For 7 crystals that contain arsenic, the following table gives the longitudinal speed of sound, estimated Vickers hardness and volume per atom as calculated with SevenNet-0 in SevenNet 0.13.0.

| crystal | structure | longitudinal speed of sound (km/s) | estimated Vickers hardness (GPa) | volume per atom (Å³) |
|---|---|---|---|---|
| Al2In3As2P3 | Cm | 4.8 | 4.09 | 25.0 |
| Al3Sb2As | P3m1 | 4.5 | 3.12 | 27.8 |
| Al3GaSb2As2 | Pm | 4.4 | 3.20 | 26.5 |
| In2AsP | Pmn2_1 | 4.0 | 3.41 | 27.8 |
| In2AsP | P-4m2 | 4.0 | 3.34 | 27.7 |
| AlIn2SbAs2 | P3m1 | 3.7 | 2.43 | 29.6 |
| In6SbAs4P | Cm | 3.4 | 2.33 | 30.1 |

In6SbAs4P has the largest volume per atom in the table, 30.1 Å³, and Al2In3As2P3 has the smallest, 25.0 Å³. Where the volume per atom is larger, the longitudinal speed of sound is mostly lower.

An exception is Al3Sb2As: its volume per atom of 27.8 Å³ is larger than that of In2AsP (P-4m2) (27.7 Å³), while its longitudinal speed of sound of 4.5 km/s is higher than that of In2AsP (P-4m2) (4.0 km/s). The mean volume per atom is 28.5 Å³ among the 4 crystals that contain antimony and 26.8 Å³ among the others.